# Table of band gap, electron affinity and surface energy for films with (11-20) faces

The band gap, electron affinity and surface energy given here for 7 films with (11-20) faces are results of PBE calculations carried out with the unnamed plane-wave code.

| crystal | crystal structure | film | band gap (eV) | electron affinity (eV) | surface energy (J/m²) |
|---|---|---|---|---|---|
| YScInN3(11-20) | P3m1 | 5.0 Å | 0.42 | 3.16 | 2.1 |
| AlInO3(11-20) | R3m | 11.5 Å | 1.53 | 4.86 | 1.1 |
| LaGaO3(11-20) | R-3c | 8.4 Å | 2.58 | 3.49 | 0.9 |
| Li4CdP2(11-20) | R-3m | 10.9 Å | 0.87 | 3.38 | 0.5 |
| Al3In2Sb5(11-20) | R3m | 6.8 Å | 0.21 | 4.59 | 0.5 |
| AlInBiAs(11-20) | R3m | 11.2 Å | 0.38 | 4.18 | 0.4 |
| Be3CdTe2S2(11-20) | R3m | 3.9 Å | 2.64 | 3.29 | 0.2 |

The surface energy ranges from 0.2 J/m² for Be3CdTe2S2(11-20) to 2.1 J/m² for YScInN3(11-20). For these crystals, the band gap shows no clear dependence on the surface energy.